Calculated change in volume per atom, substitution energy and distance to the site's neighbours of point defects in crystals that contain carbon

This table covers 9 point defects in crystals that contain carbon. For each one it gives the change in volume per atom, substitution energy and distance to the site's neighbours. We calculated these with PBE, using GPAW.

| crystal | crystal structure | defect | change in volume (%) | substitution energy (eV) | mean distance to neighbours (Å) |
|---|---|---|---|---|---|
| V2AlC | P6_3/mmc | Zn-doped, cell of 32 atoms | 0.113 | 0.56 | 2.830 |
| ZnGeSeC | R3m | Cl-doped, cell of 28 atoms | 0.446 | -0.32 | 2.522 |
| TaC | WC type | Se-doped, cell of 36 atoms | 3.170 | 0.19 | 2.504 |
| Zr2BC | R-3m | Nb-doped, cell of 28 atoms | -1.359 | -0.08 | 2.331 |
| Si4GeC3 | P-43m | Sn-doped, cell of 32 atoms | 2.491 | 1.48 | 2.276 |
| ZrTa4C5 | R-3m | Mn-doped, cell of 40 atoms | -1.279 | 3.56 | 2.234 |
| Al4C3 | R-3m | Sn-doped, cell of 28 atoms | 2.890 | 3.61 | 2.075 |
| Si4Ge3C | P-43m | B-doped, cell of 32 atoms | -2.597 | 0.84 | 1.744 |
| C | diamond | N-doped, cell of 54 atoms | 0.369 | 4.48 | 1.603 |

In most cases, a higher substitution energy goes with a smaller distance to the site's neighbours. There may be exceptions. Compare Zn-doped V2AlC with Nb-doped Zr2BC. The substitution energy is higher for Zn-doped V2AlC (0.56 eV) than for Nb-doped Zr2BC (-0.08 eV). But the distance to the site's neighbours of Zn-doped V2AlC (2.830 Å) is larger than that of Nb-doped Zr2BC (2.331 Å).

The defects carry no charge. Their energies count atoms as exchanged with the pure elements.